### The change in volume per atom, distance to the site's neighbours and substitution energy of point defects in crystals that contain gallium from calculation

The table that follows gives calculated values of change in volume per atom, distance to the site's neighbours and substitution energy for 14 point defects in crystals that contain gallium. All calculations were run in the unnamed plane-wave code with r2SCAN+D3(BJ).

\begin{tabular}{lrrrrr}
\hline
crystal & crystal structure & defect & change in volume (\%) & mean distance to neighbours (Å) & substitution energy (eV) \\
\hline
ScGaCu2O4 & P-3m1 & Hg-doped, cell of 32 atoms & 4.5 & 2.2728 & 4.956 \\
GaInN2 & Cm & C-doped, cell of 36 atoms & 0.6 & 2.0850 & 3.282 \\
Al3Ga5Se8 & P3m1 & Si-doped, cell of 64 atoms & -0.3 & 2.4159 & 2.421 \\
Y3Al2GaIn2N8 & Cm & Ca-doped, cell of 32 atoms & -0.3 & 2.3731 & 2.368 \\
Ga3Se2S & P3m1 & As-doped, cell of 36 atoms & -0.8 & 2.3767 & 1.750 \\
GaSb & zinc blende & Rh-doped, cell of 32 atoms & -0.6 & 2.5534 & 1.389 \\
Al3Ga5Se4S4 & P3m1 & Te-doped, cell of 48 atoms & 1.9 & 2.6294 & 1.359 \\
GaS & R-3m & Cd-doped, cell of 28 atoms & 0.6 & 2.5270 & 1.290 \\
Al4Ga2P3N3 & P3m1 & In-doped, cell of 48 atoms & 1.0 & 2.4120 & 1.268 \\
GaInCuAgSe4 & I-4 & Tl-doped, cell of 32 atoms & 0.6 & 2.6883 & 1.088 \\
GaInTeSe & R3m & I-doped, cell of 28 atoms & 0.9 & 2.8361 & 1.074 \\
GaInAs2 & P3m1 & Cd-doped, cell of 32 atoms & -0.4 & 2.5773 & 0.800 \\
Al3GaP2N2 & P3m1 & In-doped, cell of 32 atoms & 1.8 & 2.2028 & 0.423 \\
GaAs & zinc blende & In-doped, cell of 54 atoms & 0.9 & 2.5745 & 0.346 \\
\hline
\end{tabular}

The change in volume per atom gives little indication of the substitution energy here. Within this set, Hg-doped ScGaCu2O4 shows the largest change in volume per atom and As-doped Ga3Se2S the smallest. Defect energies in this section are for neutral defects, with atoms exchanged with the pure elements.